**Computed density, formation energy and volume per atom of crystals that contain silicon**

Below are PBE values of density, formation energy and volume per atom for 9 crystals that contain silicon, obtained with GPAW 26.7.0.

```
crystal             density (g/cm³)  formation energy (eV/atom)  volume per atom (Å³)
TiVCo2Si2 (P2_1/m)              6.0                       -0.70                 12.59
CoNi2RuSi8 (P2/m)               5.1                       -0.37                 13.75
V4Co4Si3Sn (P-43m)              6.3                       -0.42                 14.07
HfNiRuSi2 (I-4m2)               9.0                       -0.71                 14.58
RuSi (rock salt)                7.3                        0.03                 14.61
Pt2Ir2SiGe3 (Pm)               13.3                       -0.48                 15.95
TiTa3Si4 (Pm-3m)                8.6                       -0.16                 17.01
NaSi (rock salt)                1.7                        0.92                 25.35
Si5Sn3 (Pm)                     4.0                        0.12                 25.71
```

The formation energy ranges from -0.71 eV/atom for HfNiRuSi2 to 0.92 eV/atom for NaSi. Where the formation energy is higher, the volume per atom is usually larger too. One departure: CoNi2RuSi8 exceeds HfNiRuSi2 in formation energy (-0.37 eV/atom against -0.71 eV/atom), while its volume per atom of 13.75 Å³ is smaller than the 14.58 Å³ of HfNiRuSi2. The 3 crystals that contain cobalt have a mean formation energy of -0.50 eV/atom, against -0.05 eV/atom for the rest.